# Maximum atomic spin moment, maximum shift of a host atom, maximum gap near the Fermi level and outward shift of the neighbours of rubidium vacancies

Below, maximum atomic spin moment, maximum shift of a host atom, maximum gap near the Fermi level and outward shift of the neighbours for 12 rubidium vacancies. All of it was calculated in VASP 6.6.1 at the r2SCAN level.

\begin{tabular}{lrrrrrr}
\hline
crystal & crystal structure & defect & max. spin moment of an atom (μB) & max. shift of a host atom (Å) & max. gap near the Fermi level (eV) & mean outward shift of neighbours (Å) \\
\hline
CsRbKCrF6 & F-43m & Rb vacancy, cell of 39 atoms & 2.6 & 0.188 & 3.421 & 0.17 \\
RbVBr3 & P6\_3/mmc & Rb vacancy, cell of 29 atoms & 2.5 & 0.074 & 1.426 & 0.04 \\
RbNiCl3 & P6\_3/mmc & Rb vacancy, cell of 29 atoms & 1.5 & 0.066 & 1.958 & 0.04 \\
Rb4TeS & R-3m & Rb vacancy (4-fold site), cell of 23 atoms & 0.1 & 0.260 & 2.203 & 0.08 \\
CsRbICl & P4mm & Rb vacancy, cell of 31 atoms & 0.1 & 0.753 & 4.744 & 0.10 \\
Rb3NbO8 & I-42m & Rb vacancy (12-fold site), cell of 23 atoms & 0.1 & 0.120 & 3.108 & 0.06 \\
RbNbO3 & Amm2 & Rb vacancy, cell of 29 atoms & 0.1 & 0.089 & 2.729 & 0.01 \\
Rb3TaO8 & I-42m & Rb vacancy (8-fold site), cell of 23 atoms & 0.1 & 0.183 & 3.846 & 0.05 \\
RbBr & rock salt & Rb vacancy, cell of 31 atoms & 0.1 & 0.118 & 4.950 & 0.12 \\
RbH & rock salt & Rb vacancy, cell of 31 atoms & 0.0 & 0.209 & 3.360 & 0.21 \\
CsRbPdCl6 & F-43m & Rb vacancy, cell of 35 atoms & 0.0 & 0.080 & 1.508 & 0.07 \\
Rb2PbCl6 & Fm-3m & Rb vacancy, cell of 35 atoms & 0.0 & 0.079 & 1.515 & 0.08 \\
\hline
\end{tabular}

The largest maximum gap near the Fermi level belongs to the Rb vacancy in RbBr, at 4.950 eV, and the smallest maximum gap near the Fermi level to the Rb vacancy in RbVBr3, at 1.426 eV. On the whole, the crystals with a larger maximum gap near the Fermi level are also the ones with a larger maximum shift of a host atom. The trend fails for the Rb vacancy in RbBr and the Rb vacancy in Rb4TeS. The Rb vacancy in RbBr leads in maximum gap near the Fermi level, 4.950 eV to 2.203 eV, and yet its maximum shift of a host atom of 0.118 Å is smaller than the 0.260 Å of the Rb vacancy in Rb4TeS.